Results for crystals that contain vanadium (net spin moments per atom)

What follows are calculated net spin moments per atom for 10 crystals that contain vanadium. I did the calculations in VASP 6.6.1 at the r2SCAN level. All structures had been relaxed with PBE+U first, and I used them as they were. Unlike the other columns, the mean atomic mass needs no calculation. The formula determines it.

```
crystal	mean atomic mass (u)	net moment per atom (μB)
V2FeAuO8 (P2_1/m)	40.22	0.000
KSr3V4O12 (P2)	34.89	0.150
YV3ZnO8 (Cc)	33.47	0.308
Sr4V2FeO10 (I4/mmm)	39.31	0.342
CsVO2F2 (Pnma)	42.31	0.000
V3As2O8 (P-1)	33.13	0.000
Rb2NaVF6 (I4/mmm)	35.89	0.000
Rb2CaV4O12 (I-4)	31.94	0.000
LuVB2O6 (R-3)	34.35	0.200
Ti2V2Tl2O11 (C2/m)	46.02	0.096
```

I can't find any clear relation between mean atomic mass and net spin moment per atom in this table. With a mean atomic mass of 33.47 u, YV3ZnO8 is close to V3As2O8 at 33.13 u. Their net spin moments per atom, though, are 0.308 μB and 0.000 μB.

Whether all these crystals can be made is not something these calculations reveal, and some of them exist only on paper.